For 13 crystals of space group P-31m, the table gives the elastic constant C33, shear modulus, elastic constant C13 and formation energy as calculated with SevenNet-l3i5 using SevenNet 0.13.0.

| crystal | C33 (GPa) | shear modulus (GPa) | C13 (GPa) | formation energy (eV/atom) |
|---|---|---|---|---|
| SrSb2O6 | 97.87 | 44.4 | 45.0 | −1.924 |
| SrPbSb4O12 | 98.67 | 42.6 | 47.6 | −1.679 |
| MgPbSb4O12 | 107.72 | 48.1 | 51.9 | −1.570 |
| CdPbSb4O12 | 102.13 | 42.4 | 52.8 | −1.409 |
| ZnPbSb4O12 | 109.70 | 42.2 | 53.9 | −1.399 |
| SrBi2O6 | 72.69 | 31.0 | 38.7 | −1.369 |
| Y6O | 52.03 | 7.8 | 27.3 | −0.994 |
| Sc6O | 183.07 | 41.5 | 107.1 | −0.963 |
| Ta5MoN6 | 800.54 | 154.4 | 179.8 | −0.857 |
| Ta5WN6 | 775.66 | 149.9 | 168.4 | −0.821 |
| Zr10AlSi6Sn | 212.71 | 43.8 | 73.6 | −0.675 |
| Zr10AlIn6Sn | 156.86 | 27.0 | 67.3 | −0.352 |
| Ag2Pd7 | 238.59 | 45.6 | 102.9 | −0.036 |

The formation energy and the elastic constant C33 mostly rise together across the table. Y6O has a higher formation energy than MgPbSb4O12 (−0.994 eV/atom against −1.570 eV/atom). Its elastic constant C33, at 52.03 GPa, is nevertheless lower than the 107.72 GPa of MgPbSb4O12. Zr10AlIn6Sn and Ta5MoN6 form a further exception: Zr10AlIn6Sn has the higher formation energy (−0.352 eV/atom against −0.857 eV/atom), yet its elastic constant C33 is lower than that of Ta5MoN6 (156.86 GPa against 800.54 GPa). The formation energy ranges from −1.924 eV/atom for SrSb2O6 to −0.036 eV/atom for Ag2Pd7. Some of these crystals exist only on paper, and calculations of this kind do not show which of them can be made.